Table of surface energy, net spin moment per atom and mean nearest-neighbour distance for films with (100) faces

Calculations with PBEsol, performed in the unnamed code, yield the surface energy, net spin moment per atom and mean nearest-neighbour distance of the 14 films with (100) faces listed below.

```
crystal,crystal structure,film,surface energy (J/m²),net moment per atom (μB),mean nearest-neighbour distance (Å)
Fe4Ni(100),C2/m,11.5 Å,3.147,2.2,2.3803
Mn2Fe2Co(100),C2/m,17.2 Å,3.263,1.9,2.3806
FeNi(100),C2,4.0 Å,2.362,1.8,2.3911
FeCoNi(100),I4mm,4.9 Å,2.800,1.7,2.3463
Co6Ru(100),C2/m,11.7 Å,3.158,1.3,2.4153
CoRh(100),C2/m,12.5 Å,2.378,1.2,2.4932
MnP(100),Pnma,5.1 Å,2.860,1.1,2.2710
CoNiCu(100),I4mm,3.7 Å,2.516,0.8,2.3275
CoCu2(100),C2/m,12.2 Å,2.237,0.5,2.4538
FeP(100),Pnma,10.2 Å,2.948,0.4,2.1990
K4IrO4(100),I4/m,15.6 Å,0.541,0.3,2.2181
ThFe2Si2(100),I4/mmm,6.0 Å,2.484,0.2,2.4025
HfVO4(100),P2_1,9.6 Å,1.279,0.2,1.9303
ThCo2Si2(100),I4/mmm,6.0 Å,2.129,0.0,2.3672
```

A larger net spin moment per atom goes, as a rule, with a higher surface energy. An exception is FeNi(100) compared with FeP(100). Although FeNi(100) has the larger net spin moment per atom, 1.8 μB against 0.4 μB, its surface energy of 2.362 J/m² is lower than the 2.948 J/m² of FeP(100).

The 4 crystals that contain nickel have a mean net spin moment per atom of 1.6 μB. For the remaining crystals the mean is 0.7 μB. With respect to the net spin moment per atom, the extremes are Fe4Ni(100) at 2.2 μB and ThCo2Si2(100) at 0.0 μB.